**Young's modulus, minimum direct gap and lattice parameter b in a set of crystals of space group I2_12_12_1**

Calculations with r2SCAN, run in VASP, provide the Young's modulus, minimum direct gap and lattice parameter b of the 8 crystals of space group I2_12_12_1 listed below.

\begin{tabular}{lrrr}
\hline
crystal & Young's modulus (GPa) & minimum direct gap (eV) & b (Å) \\
\hline
AlGaBiAs & 86 & 0.276 & 6.02 \\
CdSiSbAs & 75 & 0.489 & 6.21 \\
SiSn & 103 & 0.494 & 5.99 \\
SiGe & 151 & 0.902 & 5.55 \\
AlGaSbAs & 97 & 1.123 & 5.92 \\
CdSiAsP & 99 & 1.501 & 5.84 \\
MgSiAsP & 91 & 1.558 & 5.85 \\
AlGaAsP & 126 & 1.867 & 5.57 \\
\hline
\end{tabular}

Among the crystals in the table, AlGaAsP has the largest minimum direct gap, at 1.867 eV, while AlGaBiAs has the smallest, at 0.276 eV. As a rule, those crystals whose lattice parameter b is larger have a minimum direct gap that is smaller. Not every crystal fits. MgSiAsP has a larger lattice parameter b than SiGe (5.85 Å against 5.55 Å), but a larger minimum direct gap (1.558 eV against 0.902 eV). A mean minimum direct gap of 1.642 eV is found for the 3 entries that contain phosphorus, against 0.657 eV for the rest of the table. A similar lattice parameter b does not imply a similar minimum direct gap: SiGe and AlGaAsP have lattice parameters b of 5.55 Å and 5.57 Å but minimum direct gaps of 0.902 eV and 1.867 eV.